**Films that contain oxygen compared by electron affinity and band gap**

The table below lists 6 films that contain oxygen with their electron affinity and band gap, all calculated with MS2 in GPAW. Before these calculations, all structures were relaxed with r2SCAN.

| crystal | crystal structure | film | electron affinity (eV) | band gap (eV) |
|---|---|---|---|---|
| Li2O(111) | antifluorite | 10.5 Å | 0.85 | 3.096 |
| HfO2(100) | P4_2/nmc | 8.8 Å | 1.74 | 3.432 |
| Rb2CO3(10-11) | P6_3/mcm | 6.1 Å | 0.61 | 2.596 |
| SiGeO4(100) | P2_1 | 4.3 Å | 3.77 | 4.767 |
| SiO2(0001) | P3_221 | 9.1 Å | 4.25 | 4.260 |
| PbSO3(010) | P2_1/m | 8.0 Å | 3.42 | 2.707 |

Looking at the electron affinity, SiO2(0001) comes out on top with 4.25 eV, and Rb2CO3(10-11) comes last with 0.61 eV. The electron affinity and the band gap mostly move together here. A crystal with a larger electron affinity usually also has a larger band gap. For SiO2(0001) against SiGeO4(100) it works the other way: the larger electron affinity belongs to SiO2(0001) (4.25 eV against 3.77 eV), but the band gap of SiO2(0001) is smaller (4.260 eV against 4.767 eV).